This table gives calculated lattice parameter a, maximum zone-centre phonon frequency without LO shift, minimum optical phonon frequency and density for 10 crystals with the antifluorite structure. The calculations used PET-OMAD-S and were run in UPET.

```
crystal,a (Å),"max. phonon at Γ, no LO shift (cm⁻¹)",min. optical phonon at Γ (cm⁻¹),density (g/cm³)
Zn2Pb,6.4904,119.01,99.6,8.210
In2Ag,6.5502,127.01,104.5,7.977
Ga2Pt,5.9193,171.26,169.4,10.713
K2O,6.3323,196.21,153.3,2.464
Zn2Si,5.8156,233.12,132.8,5.364
Mg2Ge,6.3589,249.18,209.8,3.132
Li2Sn,6.4703,271.77,253.0,3.251
Al2Pt,5.8952,294.70,239.5,8.074
Ir2P,5.5355,331.68,182.1,16.267
Li2O,4.5793,536.06,441.9,2.067
```

Crystals with a higher maximum zone-centre phonon frequency without LO shift tend to have a higher minimum optical phonon frequency as well. The tendency does not hold for Zn2Si and Ga2Pt. With 233.12 cm⁻¹, Zn2Si has a higher maximum zone-centre phonon frequency without LO shift than Ga2Pt (171.26 cm⁻¹), while its minimum optical phonon frequency, 132.8 cm⁻¹, is lower than that of Ga2Pt (169.4 cm⁻¹).